# Point defects in crystals that contain sulfur: calculated substitution energy and density of states near the Fermi level

Below are substitution energy and density of states near the Fermi level for 11 point defects in crystals that contain sulfur. All numbers come from PBEsol calculations run in VASP 6.6.1.

```
crystal    crystal structure                                                              defect  substitution energy (eV)  DOS within 0.4 eV of the Fermi level (states/eV per atom)
NbS                NiAs type                                          Te-doped, cell of 36 atoms                     2.679                                                      0.617
ReMoTe2S2               Imm2                                          In-doped, cell of 24 atoms                     1.508                                                      0.388
NbSnS2              P6_3/mmc                                          Mn-doped, cell of 32 atoms                     1.080                                                      0.334
Co2CuS4               spinel                                          Ag-doped, cell of 28 atoms                     0.793                                                      0.461
NiSbS                  P2_13                                          Cl-doped, cell of 24 atoms                     0.543                                                      0.419
PdS                NiAs type  Cl-doped, +2% biaxial strain in the (0001) plane, cell of 36 atoms                     0.215                                                      0.596
NbSF2                 P4/mmm                                          Ta-doped, cell of 32 atoms                     0.090                                                      0.452
Cd3GeS4                  R3m                                          Ga-doped, cell of 32 atoms                    -0.218                                                      0.102
Hg2TeS                   R3m                                          In-doped, cell of 28 atoms                    -0.511                                                      0.102
Cu2GeS3                 Imm2                                          Si-doped, cell of 30 atoms                    -0.728                                                      0.139
TaBiSN2                P-6m2                                          Si-doped, cell of 30 atoms                    -3.018                                                      0.120
```

Crystals with a higher substitution energy mostly have a higher density of states near the Fermi level as well, though not in every case. In-doped ReMoTe2S2 and Cl-doped PdS go against this: In-doped ReMoTe2S2 has the higher substitution energy (1.508 eV against 0.215 eV), yet its density of states near the Fermi level is lower, 0.388 states/eV per atom against 0.596 states/eV per atom. Here too the tendency breaks down. With 1.080 eV, Mn-doped NbSnS2 has a higher substitution energy than Ta-doped NbSF2 (0.090 eV). Its density of states near the Fermi level of 0.334 states/eV per atom is nonetheless lower than the 0.452 states/eV per atom found for Ta-doped NbSF2. The defects are neutral. Their energies are for atoms exchanged with the pure elements.